The table lists the maximum shift of a host atom, outward shift of the neighbours and defect formation energy of 12 point defects in crystals that contain gallium, calculated with PET-MAD-S 1.6 in UPET.

```json
[
  {"crystal": "GaTe", "crystal structure": "–", "defect": "Ga vacancy, sheet, cell of 35 atoms", "max. shift of a host atom (Å)": 1.671, "mean outward shift of neighbours (Å)": -0.644, "defect formation energy (eV)": 1.078},
  {"crystal": "GaIn2As2N", "crystal structure": "P3m1", "defect": "N-on-As antisite (next to 4 In), cell of 24 atoms", "max. shift of a host atom (Å)": 0.327, "mean outward shift of neighbours (Å)": -0.317, "defect formation energy (eV)": 0.611},
  {"crystal": "Ga5InSb4As2", "crystal structure": "Cm", "defect": "As-on-Sb antisite (site 1 of 4), cell of 24 atoms", "max. shift of a host atom (Å)": 0.145, "mean outward shift of neighbours (Å)": -0.112, "defect formation energy (eV)": -0.294},
  {"crystal": "Ga2InAs3", "crystal structure": "Imm2", "defect": "Ga vacancy, cell of 29 atoms", "max. shift of a host atom (Å)": 0.241, "mean outward shift of neighbours (Å)": -0.193, "defect formation energy (eV)": 3.665},
  {"crystal": "GaAlAs2", "crystal structure": "Cm", "defect": "Al-on-Ga antisite (site 2 of 4), cell of 32 atoms", "max. shift of a host atom (Å)": 0.006, "mean outward shift of neighbours (Å)": -0.005, "defect formation energy (eV)": -0.345},
  {"crystal": "Sc3GaN4", "crystal structure": "P4/mmm", "defect": "N vacancy (next to 4 Ga and 2 Sc), cell of 31 atoms", "max. shift of a host atom (Å)": 0.469, "mean outward shift of neighbours (Å)": 0.012, "defect formation energy (eV)": 2.217},
  {"crystal": "Ga2InSb2P", "crystal structure": "P3m1", "defect": "Ga-on-Sb antisite (next to 3 Ga and 1 In), cell of 24 atoms", "max. shift of a host atom (Å)": 0.199, "mean outward shift of neighbours (Å)": -0.193, "defect formation energy (eV)": 1.076},
  {"crystal": "Ga2SbAs", "crystal structure": "P3m1", "defect": "Ga vacancy (next to 1 As and 3 Sb), cell of 35 atoms", "max. shift of a host atom (Å)": 0.377, "mean outward shift of neighbours (Å)": -0.319, "defect formation energy (eV)": 2.221},
  {"crystal": "Ga2AsP", "crystal structure": "R3m", "defect": "Ga-on-As antisite, cell of 28 atoms", "max. shift of a host atom (Å)": 0.035, "mean outward shift of neighbours (Å)": -0.022, "defect formation energy (eV)": 2.186},
  {"crystal": "Al2GaSb3", "crystal structure": "P3m1", "defect": "Ga-on-Sb antisite (next to 1 Al and 3 Ga), cell of 24 atoms", "max. shift of a host atom (Å)": 0.195, "mean outward shift of neighbours (Å)": -0.182, "defect formation energy (eV)": 1.455},
  {"crystal": "GaIn4Sb3P2", "crystal structure": "R3m", "defect": "P vacancy (next to 4 In), cell of 29 atoms", "max. shift of a host atom (Å)": 0.650, "mean outward shift of neighbours (Å)": -0.151, "defect formation energy (eV)": 2.538},
  {"crystal": "SrGa2Te4", "crystal structure": "Cccm", "defect": "Te vacancy (site 1 of 2), cell of 27 atoms", "max. shift of a host atom (Å)": 0.983, "mean outward shift of neighbours (Å)": 0.104, "defect formation energy (eV)": 2.136}
]
```

The maximum shift of a host atom does not follow the outward shift of the neighbours in any clear way here. The outward shift of the neighbours ranges from -0.644 Å for the Ga vacancy in GaTe to 0.104 Å for the Te vacancy in SrGa2Te4. The defects are neutral, and their energies refer to atoms exchanged with the pure elements.